In the table below, 11 crystals of space group Pm are listed together with their density of states near the Fermi level and mean nearest-neighbour distance, which were calculated with r2SCAN using VASP 6.6.1.

| crystal | DOS within 0.2 eV of the Fermi level (states/eV per atom) | mean nearest-neighbour distance (Å) |
|---|---|---|
| Ni3PtGe4 | 0.315 | 2.3681 |
| Pd3Pt2IrGe3 | 0.288 | 2.4889 |
| FeCo2NiB4 | 0.328 | 1.9508 |
| Si3Sn2C3 | 0.234 | 1.9334 |
| HfNb2NiSi4 | 0.343 | 2.4228 |
| ZrHf3Si2Ge2 | 0.252 | 2.6063 |
| Ti3MoSi4 | 0.527 | 2.4629 |
| CoNi3SiGe3 | 0.289 | 2.3034 |
| NiPt2RuSi4 | 0.342 | 2.3696 |
| PdRu3Ge4 | 0.427 | 2.4822 |
| Al4CoNiPt2 | 0.285 | 2.4464 |

ZrHf3Si2Ge2 is found to have the largest mean nearest-neighbour distance in the table (2.6063 Å), while Si3Sn2C3 has the smallest (1.9334 Å). Within this table, the density of states near the Fermi level gives no clear indication of the mean nearest-neighbour distance.